# Minimum direct gap, maximum zone-centre phonon frequency without LO shift and density calculated for crystals that contain gallium

The table below gives minimum direct gap, maximum zone-centre phonon frequency without LO shift and density for 15 crystals that contain gallium. All values were obtained from r2SCAN calculations carried out in the unnamed code.

```
crystal	minimum direct gap (eV)	max. phonon at Γ, no LO shift (cm⁻¹)	density (g/cm³)
Al2Ga2SiO8 (C2/m)	4.46	930.8	4.4
AlGa5N6 (P3m1)	2.61	796.1	5.7
Ba2TaGaO6 (Fm-3m)	4.46	789.5	7.9
Al3GaO6 (R3)	5.86	743.6	4.7
GaN (R3m)	2.24	723.5	6.1
AlGaInN3 (Cm)	1.68	705.6	5.7
AlGaIn2N4 (Cm)	1.11	698.6	6.1
Sc3GaInN5 (Imm2)	1.58	661.1	5.7
GaIn3Cd2O8 (R-3m)	1.61	624.6	6.9
AlGa2In2As5 (R3m)	0.36	364.8	5.1
Ga3CuP2Te2 (P-4m2)	0.58	347.9	5.2
Al3Ga2InSb6 (Pm)	0.87	324.6	4.9
AlGa2InSb4 (Amm2)	0.41	312.9	5.2
Ga2InAs3 (Imm2)	0.52	260.4	5.4
MgGaInTe4 (I-4)	1.81	249.8	5.0
```

The density ranges from 4.4 g/cm³ for Al2Ga2SiO8 to 7.9 g/cm³ for Ba2TaGaO6. The data give no clear sign that the density depends on the maximum zone-centre phonon frequency without LO shift. Taking only the 8 crystals that contain aluminium, the mean density comes to 5.2 g/cm³. Over all other entries it is 6.0 g/cm³. With almost equal maximum zone-centre phonon frequencies without LO shift (796.1 cm⁻¹ for AlGa5N6, 789.5 cm⁻¹ for Ba2TaGaO6), the two crystals still differ distinctly in density: 5.7 g/cm³ against 7.9 g/cm³.